Calculations with PBE0 in VASP provided the band gaps of 11 crystals that contain zinc, which are summarized in the table below. These calculations start from structures that had previously been relaxed with r2SCAN. Note on the table: the mean atomic mass follows from the formula and is not an output of the calculations.

```
crystal          structure  band gap (eV)  mean atomic mass (u)
Mg2ZnO3              P-3m1           4.70                    27
Mg2ZnCd2HgTe6           C2           2.34                   109
ZnSe           zinc blende           3.09                    72
Zn2BeSe2S             Imm2           3.87                    55
ZnCO3                 R-3c           6.55                    25
Zn2HgSe2S             Imm2           2.03                    87
Zn2TeSe               P3m1           2.12                    84
Cu2ZnSnSe4             I-4           1.40                    78
ZnCd2HgSe2S2          Aem2           2.09                    89
Zn2AlAgS4            I-42m           3.76                    49
ZnHg3SeS3               Pm           1.60                   105
```

The band gap ranges from 1.40 eV for Cu2ZnSnSe4 to 6.55 eV for ZnCO3. The band gap and the mean atomic mass tend to move in opposite directions: a larger band gap usually comes with a lower mean atomic mass. An exception is found in Mg2ZnCd2HgTe6 and Cu2ZnSnSe4. The band gap is 2.34 eV for Mg2ZnCd2HgTe6 and 1.40 eV for Cu2ZnSnSe4, so Mg2ZnCd2HgTe6 has the larger band gap, while its mean atomic mass, 109 u, is higher than that of Cu2ZnSnSe4, 78 u. Among the entries, 7 contain selenium. Their mean band gap is 2.31 eV, compared with 4.34 eV for the rest.